Films with (100) faces compared by mean nearest-neighbour distance, electron affinity, surface energy and band gap

Below are mean nearest-neighbour distance, electron affinity, surface energy and band gap of 9 films with (100) faces, calculated with r2SCAN using VASP.

```
crystal	crystal structure	film	mean nearest-neighbour distance (Å)	electron affinity (eV)	surface energy (J/m²)	band gap (eV)
Cs2PdI6(100)	I4/mmm	9.2 Å	2.9707	5.05	0.1	1.06
CdSb2(100)	Pna2_1	11.3 Å	2.8056	3.54	0.3	1.03
Pb4Te3S(100)	C2/m	21.8 Å	3.0017	4.19	0.4	1.06
AlGa4Sb5(100)	Imm2	6.6 Å	2.6528	4.61	0.6	0.26
Mg2SeS(100)	Pmmn	3.8 Å	2.3988	3.14	0.7	2.50
ZrGeO4(100)	Cmmm	6.5 Å	1.8852	6.05	0.8	2.25
Al4InSb4P(100)	I-4	9.6 Å	2.5925	4.43	1.0	0.65
SnO2(100)	Pbcn	9.5 Å	2.0127	6.59	1.9	1.70
YScN2(100)	P4/nmm	6.7 Å	2.1608	1.88	2.3	1.30
```

- Where the surface energy is higher, the mean nearest-neighbour distance is mostly smaller.
- An exception: YScN2(100) has a higher surface energy than ZrGeO4(100) (2.3 J/m², 0.8 J/m²), and still its mean nearest-neighbour distance is larger (2.1608 Å, 1.8852 Å).
- Pb4Te3S(100) has the largest mean nearest-neighbour distance (3.0017 Å), ZrGeO4(100) the smallest (1.8852 Å).